The distance to the site's neighbours and change in volume per atom of point defects in crystals that contain arsenic

Each of the 8 point defects in crystals that contain arsenic in the table has its distance to the site's neighbours and change in volume per atom from a calculation with MACE-MPA-0, run in MACE.

| crystal | crystal structure | defect | mean distance to neighbours (Å) | change in volume (%) |
|---|---|---|---|---|
| ZrHfAs2 | P-6m2 | 25% Sb | 2.899 | 5.5 |
| AlAs | wurtzite | 12.5% Ge | 2.496 | -1.2 |
| In4SbAs2P | R3m | Si-doped, cell of 32 atoms | 2.563 | -1.9 |
| InAs | zinc blende | 6.25% Re | 2.442 | -1.7 |
| GaAl3As4 | Pm | 8.33% Ge | 2.501 | -0.4 |
| Ta2AsP | Imm2 | 11.1% Se | 2.615 | 0.7 |
| AlIn2As3 | I-4m2 | 6.67% Te | 2.818 | 1.4 |
| In5Sb4As | R3m | 8.33% Te | 2.954 | 0.6 |

In general, the distance to the site's neighbours is larger where the change in volume per atom is larger, though not in every case. Compare AlAs with 12.5% Ge with Si-doped In4SbAs2P: a larger change in volume per atom for AlAs with 12.5% Ge (-1.2 % against -1.9 %) comes with a smaller distance to the site's neighbours (2.496 Å against 2.563 Å).

Another exception: AlIn2As3 with 6.67% Te has a larger change in volume per atom than In5Sb4As with 8.33% Te (1.4 % against 0.6 %), yet its distance to the site's neighbours is smaller, 2.818 Å compared with 2.954 Å. The distance to the site's neighbours ranges from 2.442 Å for InAs with 6.25% Re to 2.954 Å for In5Sb4As with 8.33% Te.